**Calculated density of states near the Fermi level and outward shift of the neighbours of molybdenum vacancies in crystals that contain nitrogen**

Calculations with r2SCAN in the unnamed code gave the density of states near the Fermi level and outward shift of the neighbours of 11 molybdenum vacancies in crystals that contain nitrogen, which are listed here.

```
crystal     crystal structure                                      defect  DOS within 0.4 eV of the Fermi level (states/eV per atom)  mean outward shift of neighbours (Å)
HfMoN2                  P-6m2                Mo vacancy, cell of 31 atoms                                                      0.449                                   0.2
ZrHf3WMoN6                 R3                Mo vacancy, cell of 47 atoms                                                      0.309                                   0.1
NbMo2CN2                 P3m1  Mo vacancy (next to 6 N), cell of 23 atoms                                                      0.325                                   0.1
CrMo3N4                 P-6m2  Mo vacancy (site 1 of 2), cell of 31 atoms                                                      0.500                                   0.0
W3Mo5N8                    Pm  Mo vacancy (site 4 of 5), cell of 31 atoms                                                      0.337                                   0.0
W3Mo2N5                    Cm  Mo vacancy (site 1 of 2), cell of 29 atoms                                                      0.435                                   0.0
NbMoN2                   P3m1  Mo vacancy (site 2 of 2), cell of 31 atoms                                                      0.336                                   0.0
MoN                  P6_3/mmc  Mo vacancy (site 2 of 2), cell of 31 atoms                                                      0.381                                   0.0
WMoN2                  Pmc2_1                Mo vacancy, cell of 31 atoms                                                      0.358                                   0.0
WMo7N8                   Pmm2  Mo vacancy (site 5 of 5), cell of 31 atoms                                                      0.371                                   0.0
WMo3N4                  P-3m1  Mo vacancy (site 2 of 2), cell of 31 atoms                                                      0.363                                   0.0
```

At 0.500 states/eV per atom, the density of states near the Fermi level of the Mo vacancy in CrMo3N4 is the highest in the set. That of the Mo vacancy in ZrHf3WMoN6, 0.309 states/eV per atom, is the lowest. Sorting by the outward shift of the neighbours does not bring the density of states near the Fermi level into any recognizable order.